Calculations with PBE, performed in VASP 6.6.1, provide the elastic constant C33, elastic constant C11 and formation energy of the 17 crystals of space group P4/mmm gathered in the following table. Unlike the other columns, the mean atomic mass is fixed by the formula and needs no calculation.

\begin{tabular}{lrrrr}
\hline
crystal & C33 (GPa) & mean atomic mass (u) & C11 (GPa) & formation energy (eV/atom) \\
\hline
YPbPS & 154.2 & 89.8 & 130 & -1.0453 \\
AuPt & 215.6 & 196.0 & 261 & 0.0798 \\
HfVCN & 652.5 & 63.9 & 437 & -0.9164 \\
TiAl6W & 262.2 & 49.2 & 214 & -0.2824 \\
Ba2GaSbO6 & 180.8 & 56.2 & 260 & -2.1169 \\
YPbPTe & 138.2 & 113.7 & 112 & -0.7481 \\
LaLuGa2O6 & 317.5 & 54.9 & 307 & -2.4697 \\
CaZrAl2O6 & 357.4 & 28.1 & 369 & -2.9304 \\
Zn2NiPd & 175.2 & 74.0 & 139 & -0.3783 \\
NiRuSi4 & 204.5 & 45.4 & 202 & -0.3474 \\
CsTlI2 & 26.5 & 147.8 & 26 & -1.1639 \\
Al2CuIr & 197.5 & 77.4 & 236 & -0.5748 \\
MnNi & 140.6 & 56.8 & 150 & -0.0433 \\
HfAl & 158.5 & 102.7 & 184 & -0.3498 \\
KLaHf2O6 & 349.4 & 63.1 & 317 & -3.3078 \\
Cs2GePbCl6 & 50.4 & 75.8 & 51 & -1.4398 \\
NaLiLa2Se4 & 150.1 & 78.0 & 95 & -1.6732 \\
\hline
\end{tabular}

A higher elastic constant C33 generally goes along with a higher elastic constant C11 in this set. Not every pair follows this pattern. Although YPbPS has a higher elastic constant C33 than MnNi, 154.2 GPa versus 140.6 GPa, its elastic constant C11 of 130 GPa is lower than that of MnNi, which is 150 GPa.